## Crystals that contain hafnium: Poisson's ratio, isotopically pure lattice thermal conductivity at 300 K and volume per atom

This entry recorded the Poisson's ratio, isotopically pure lattice thermal conductivity at 300 K and volume per atom of 6 crystals that contain hafnium. All values were calculated at the PET-OMAD-S level with UPET.

| crystal | structure | Poisson's ratio | lattice thermal conductivity at 300 K, single isotopes (W/(m K)) | volume per atom (Å³) |
|---|---|---|---|---|
| Sr6HfO8 | Fm-3m | 0.23 | 4.44 | 16.98 |
| Ba2HfTiO6 | Fm-3m | 0.24 | 6.55 | 13.39 |
| HfO2 | P2_1/c | 0.28 | 11.51 | 11.33 |
| HfNiSn | half-Heusler | 0.26 | 15.02 | 18.39 |
| HfC | zinc blende | 0.38 | 33.42 | 15.63 |
| HfPdSi | half-Heusler | 0.36 | 36.94 | 18.00 |

A higher isotopically pure lattice thermal conductivity at 300 K mostly went together with a higher Poisson's ratio. Not every crystal followed this tendency. HfNiSn, with an isotopically pure lattice thermal conductivity at 300 K of 15.02 W/(m K), had a higher isotopically pure lattice thermal conductivity at 300 K than HfO2 (11.51 W/(m K)), yet its Poisson's ratio of 0.26 was lower than the 0.28 of HfO2. Divided into the 3 crystals that contain oxygen and the remaining ones, the table gave mean values of isotopically pure lattice thermal conductivity at 300 K of 7.50 W/(m K) and 28.46 W/(m K).